Below are the calculated basal-plane lattice thermal conductivity at 300 K and lattice parameter a of 6 crystals of space group I-42d. All values were obtained with PET-MAD-S 1.6 in UPET.

```
crystal,basal-plane lattice thermal conductivity at 300 K (W/(m K)),a (Å)
GaAgSe2,1.0,6.023
GeSe2,3.8,5.920
InCuSe2,6.0,5.795
GeS2,7.3,5.662
GeO2,16.3,5.034
GaAlAs2,37.7,5.678
```

As a rule, though with exceptions, the crystals with a larger lattice parameter a have a lower basal-plane lattice thermal conductivity at 300 K. The tendency does not hold for GaAlAs2 and GeS2. Although GaAlAs2 has the larger lattice parameter a, 5.678 Å compared with 5.662 Å, its basal-plane lattice thermal conductivity at 300 K of 37.7 W/(m K) is higher than the 7.3 W/(m K) of GeS2.